**Calculated elastic constant C13 and Young's modulus for crystals of space group P4/mmm**

The table below lists the elastic constant C13 and Young's modulus of 10 crystals of space group P4/mmm, all calculated with SevenNet-l3i5 in SevenNet 0.13.0.

| crystal | C13 (GPa) | Young's modulus (GPa) |
|---|---|---|
| RbKMg2F6 | 39.02 | 102.42 |
| Sr2SbCl | 8.99 | 28.49 |
| TaTeF2 | 9.90 | 97.52 |
| Ba2HfCrO6 | 101.70 | 204.56 |
| Co5Pd | 154.17 | 176.92 |
| LaMnZn2 | 54.72 | 66.59 |
| La2ScAlO6 | 108.74 | 242.85 |
| ZrSnPb2O6 | 86.92 | 190.58 |
| Co2NiPt | 176.14 | 252.09 |
| LaGa2BiO6 | 133.18 | 220.08 |

Crystals with a higher Young's modulus tend to have a higher elastic constant C13 as well. One exception is Ba2HfCrO6. Its Young's modulus of 204.56 GPa is higher than the 176.92 GPa of Co5Pd, but its elastic constant C13, at 101.70 GPa, is lower than that of Co5Pd, at 154.17 GPa. The highest elastic constant C13 belongs to Co2NiPt (176.14 GPa), while Sr2SbCl has the lowest (8.99 GPa).